**The density and mean nearest-neighbour distance of crystals that contain oxygen from calculation**

We start with 14 crystals that contain oxygen. Their density and mean nearest-neighbour distance were calculated with PET-OMat-S+D3(BJ) in UPET 0.3.1, and the table shows the results. The mean atomic mass was not obtained from the calculations but simply worked out from each formula.

```json
[
  {"crystal": "Li3VO4", "structure": "Pnma", "density (g/cm³)": 2.6, "mean nearest-neighbour distance (Å)": 1.81, "mean atomic mass (u)": 17.0},
  {"crystal": "TaNb2VO10", "structure": "Amm2", "density (g/cm³)": 4.1, "mean nearest-neighbour distance (Å)": 1.84, "mean atomic mass (u)": 41.3},
  {"crystal": "SiGe3O8", "structure": "R-3", "density (g/cm³)": 6.1, "mean nearest-neighbour distance (Å)": 1.85, "mean atomic mass (u)": 31.2},
  {"crystal": "Ta3VO10", "structure": "Pm", "density (g/cm³)": 6.6, "mean nearest-neighbour distance (Å)": 1.87, "mean atomic mass (u)": 53.8},
  {"crystal": "TiVO3", "structure": "R3c", "density (g/cm³)": 4.6, "mean nearest-neighbour distance (Å)": 1.93, "mean atomic mass (u)": 29.4},
  {"crystal": "Ca2SiO4", "structure": "I4/mmm", "density (g/cm³)": 3.8, "mean nearest-neighbour distance (Å)": 1.94, "mean atomic mass (u)": 24.6},
  {"crystal": "TiZn2SnO6", "structure": "R3", "density (g/cm³)": 6.0, "mean nearest-neighbour distance (Å)": 1.96, "mean atomic mass (u)": 39.3},
  {"crystal": "Ca2TiMn2O8", "structure": "C2/m", "density (g/cm³)": 3.9, "mean nearest-neighbour distance (Å)": 1.97, "mean atomic mass (u)": 28.1},
  {"crystal": "Ca2Ti2MnO8", "structure": "C2/m", "density (g/cm³)": 3.8, "mean nearest-neighbour distance (Å)": 1.97, "mean atomic mass (u)": 27.6},
  {"crystal": "HfSn3O8", "structure": "C2/m", "density (g/cm³)": 7.4, "mean nearest-neighbour distance (Å)": 2.08, "mean atomic mass (u)": 55.2},
  {"crystal": "Sr2HfO4", "structure": "Pbam", "density (g/cm³)": 6.7, "mean nearest-neighbour distance (Å)": 2.21, "mean atomic mass (u)": 59.7},
  {"crystal": "CdO", "structure": "wurtzite", "density (g/cm³)": 6.4, "mean nearest-neighbour distance (Å)": 2.21, "mean atomic mass (u)": 64.2},
  {"crystal": "Y2SeO2", "structure": "P-3m1", "density (g/cm³)": 5.6, "mean nearest-neighbour distance (Å)": 2.41, "mean atomic mass (u)": 57.8},
  {"crystal": "RbYTeO", "structure": "Pmm2", "density (g/cm³)": 4.0, "mean nearest-neighbour distance (Å)": 2.55, "mean atomic mass (u)": 79.5}
]
```

As a rule, though not without exceptions, the crystals whose mean atomic mass is higher also have a higher density. RbYTeO and SiGe3O8 are an example that does not fit. Although the mean atomic mass of RbYTeO is higher (79.5 u, versus 31.2 u for SiGe3O8), its density is lower (4.0 g/cm³, versus 6.1 g/cm³). Although the atoms of RbYTeO are heavier than those of SiGe3O8, RbYTeO is the less dense crystal. This is because each atom occupies more space, 32.959 Å³ compared with 8.484 Å³. Density depends only on mass and volume per atom, so the larger volume more than makes up for the heavier atoms. Of all the crystals in the table, HfSn3O8 has the highest density, at 7.4 g/cm³, and Li3VO4 the lowest density, at 2.6 g/cm³.